Collected here are the minimum direct gaps of 18 crystals that contain oxygen, as obtained from RPBE calculations in GPAW 26.7.0. The crystal structures had been relaxed beforehand with PBEsol. The mean atomic mass follows from the chemical formula alone and is not a result of the calculations.

```
crystal,mean atomic mass (u),minimum direct gap (eV)
HfSiO4 (Cmmm),45,2.0
TiSi3O8 (Cmmm),22,1.7
YTaO4 (P2/c),56,4.5
ZrTiPb2O6 (Pmm2),65,2.4
MgWO4 (I4_1/amd),45,4.4
TiSiO4 (P2_1),23,4.0
HfO2 (I4_1/amd),70,4.8
NaLu2AgO4 (I-4m2),68,2.5
ZrHf2TiO8 (Pmm2),52,2.9
ZnO (P6_3mc),41,0.8
BaZr2PbO6 (P4/mmm),62,3.6
Cd3TeO6 (P2_1/c),56,0.7
Bi2SeO2 (I4/mmm),106,1.6
MgZnO2 (R-3m),30,3.1
WSnO5 (I4mm),55,2.4
BaSrZr2O6 (P4/mmm),50,3.6
Sr2TiPbO6 (Fm-3m),53,2.1
CrSnO5 (Pm),36,1.1
```

With 4.8 eV, HfO2 shows the largest minimum direct gap of the set, whereas Cd3TeO6, at 0.7 eV, shows the smallest minimum direct gap. Within this set, the mean atomic mass and the minimum direct gap do not follow each other in any clear way. YTaO4 and WSnO5 have nearly the same mean atomic mass, 56 u and 55 u, but clearly different minimum direct gap, 4.5 eV and 2.4 eV.